This table records the density, mean nearest-neighbour distance and formation energy calculated for 14 crystals of space group Fm-3m. VASP was used with AM05 throughout.

```
crystal,density (g/cm³),mean nearest-neighbour distance (Å),formation energy (eV/atom)
Ba2MgWSe6,6.1,2.71,-1.0014
AlPd7,11.2,2.73,-0.3280
ThB12,5.6,1.82,-0.2705
LiPt7,19.7,2.73,-0.2373
AlInFe6C2,7.8,2.04,-0.1211
TiMo3,9.2,2.70,-0.1185
AlCu7,8.4,2.55,-0.0946
AlAg7,9.9,2.85,-0.0497
Nb3W,11.4,2.80,-0.0325
Cu7Au,11.0,2.58,-0.0043
FeNi3,9.0,2.40,0.0342
FeSi3,4.9,2.49,0.0791
ThGa12,6.3,2.45,0.0793
ThC12,6.7,1.58,1.7737
```

In most cases, a larger mean nearest-neighbour distance went with a higher density. Ba2MgWSe6 and FeNi3 went against this. With a mean nearest-neighbour distance of 2.71 Å, Ba2MgWSe6 exceeded FeNi3, at 2.40 Å, yet the density of Ba2MgWSe6 was 6.1 g/cm³ and thus lower than the 9.0 g/cm³ of FeNi3. In the comparison of FeSi3 with ThC12, the tendency was broken as well. The mean nearest-neighbour distance of FeSi3 was larger than that of ThC12 (2.49 Å against 1.58 Å), but its density was lower (4.9 g/cm³ against 6.7 g/cm³). The largest mean nearest-neighbour distance in the table, 2.85 Å, was found for AlAg7. The smallest, 1.58 Å, was found for ThC12. Although LiPt7 and TiMo3 were almost equal in mean nearest-neighbour distance (2.73 Å and 2.70 Å), their density was not: 19.7 g/cm³ for LiPt7 and 9.2 g/cm³ for TiMo3.